PBEsol calculations in VASP give the defect formation energy, maximum shift of a host atom, gap between filled and empty levels and outward shift of the neighbours shown below for 8 point defects in crystals that contain zirconium.

| crystal | crystal structure | defect | defect formation energy (eV) | max. shift of a host atom (Å) | gap between filled and empty levels (eV) | mean outward shift of neighbours (Å) |
|---|---|---|---|---|---|---|
| ZrBeSi | Cmcm | Be-on-Si antisite, +0.75% biaxial strain in the (10-10) plane, cell of 24 atoms | 1.6 | 0.071 | 0.00 | -0.1 |
| ZrCoBi | half-Heusler | Bi-on-Co antisite, cell of 24 atoms | 7.0 | 0.306 | 0.00 | 0.3 |
| ZrHfTi2O8 | I-4 | O vacancy (site 2 of 2), cell of 23 atoms | 5.6 | 0.239 | 0.52 | -0.1 |
| Zr2HfTiO8 | I-42m | O vacancy (4-fold site), cell of 23 atoms | 5.8 | 0.230 | 0.52 | -0.1 |
| ZrHf2GeO8 | P2/m | Ge-on-Hf antisite, cell of 24 atoms | 6.1 | 0.137 | 2.16 | -0.1 |
| ZrHfO4 | P2_1 | Hf-on-Zr antisite, cell of 24 atoms | -0.3 | 0.021 | 4.03 | 0.0 |
| Zr3HfO8 | Pmm2 | Hf-on-Zr antisite (site 1 of 2), cell of 24 atoms | -0.3 | 0.017 | 4.13 | 0.0 |
| ZrHf3O8 | I-42m | Zr-on-Hf antisite (site 1 of 2), cell of 24 atoms | 0.3 | 0.018 | 4.30 | 0.0 |

- Crystals whose maximum shift of a host atom is larger tend to have a higher defect formation energy as well.
- An exception: the O vacancy in ZrHfTi2O8 has the larger maximum shift of a host atom (0.239 Å against 0.137 Å for the Ge-on-Hf antisite in ZrHf2GeO8) but a lower defect formation energy (5.6 eV against 6.1 eV).
- Of all entries, the Bi-on-Co antisite in ZrCoBi has the largest maximum shift of a host atom, at 0.306 Å, and the Hf-on-Zr antisite in Zr3HfO8 the smallest, at 0.017 Å.